## Table of band gaps: crystals of space group P3m1 that contain oxygen

This table collects 8 crystals of space group P3m1 that contain oxygen. Their band gaps were calculated with VASP 6.6.1 at the HSEsol level. Structure relaxation was done in an earlier step, using r2SCAN. Keep in mind that the mean atomic mass comes from the chemical formula, not from the calculations.

```
crystal    band gap (eV)  mean atomic mass (u)
Mg4WSiO8            0.00                    31
LaAlO3              2.56                    43
ZrHfTiO6            3.40                    46
ZrHfGeO6            3.64                    49
ZrHfSiO6            3.80                    44
LaScO3              4.15                    46
ZrHfSnO6            4.16                    54
Mg4TiSiO8           6.22                    22
```

The band gap spans from 0.00 eV for Mg4WSiO8 up to 6.22 eV for Mg4TiSiO8. The band gap does not follow the mean atomic mass in any obvious pattern within this set. There is no consistent trend in the band gap through ZrHfSiO6 3.80 eV, ZrHfGeO6 3.64 eV, ZrHfSnO6 4.16 eV, even though only one element changes, down a single group.